## Electron affinity, ionisation energy and minimum direct gap for a set of films with (100) faces that contain oxygen

We calculated the electron affinity, ionisation energy and minimum direct gap for 11 films with (100) faces that contain oxygen using HSE06@PBE in GPAW, and the results are gathered in the table. The geometries used here come from an earlier relaxation with PBE, not with the method that produced the tabulated values.

| crystal | crystal structure | film | electron affinity (eV) | ionisation energy (eV) | minimum direct gap (eV) |
|---|---|---|---|---|---|
| LiSiNO(100) | Pca2_1 | 5.2 Å | 2.01 | 6.8 | 4.7 |
| Sr4Sb2O(100) | I4/mmm | 10.0 Å | 2.28 | 3.1 | 0.9 |
| Lu2Si3N4O3(100) | P-42_1m | 11.4 Å | 2.89 | 5.6 | 2.7 |
| Si3SO5(100) | – | 13 Å, S at the surface | 3.30 | 4.9 | 2.5 |
| LaNbSi2O8(100) | I-4m2 | 3.5 Å | 4.49 | 7.9 | 3.4 |
| SiSnSeO3(100) | – | 9 Å, Se at the surface | 4.61 | 5.5 | 0.9 |
| ZnSiO3(100) | C2/m | 17.8 Å | 4.64 | 7.7 | 3.1 |
| InHO2(100) | Pmn2_1 | 11.7 Å | 4.66 | 7.7 | 3.0 |
| GaPO4(100) | I-4 | 7.5 Å | 4.97 | 9.8 | 4.9 |
| SnCO4(100) | I-4 | 4.8 Å | 5.45 | 9.2 | 3.9 |
| GeO2(100) | rutile | 20.1 Å | 6.40 | 9.6 | 3.2 |

The ionisation energy barely separates Lu2Si3N4O3(100) from SiSnSeO3(100), 5.6 eV against 5.5 eV, while the minimum direct gap does: 2.7 eV for Lu2Si3N4O3(100) and 0.9 eV for SiSnSeO3(100). Crystals with a higher ionisation energy tend to have a larger minimum direct gap as well, though the trend has exceptions. GeO2(100) runs against this trend. Its ionisation energy is higher than that of LiSiNO(100) (9.6 eV against 6.8 eV), yet its minimum direct gap is smaller (3.2 eV against 4.7 eV).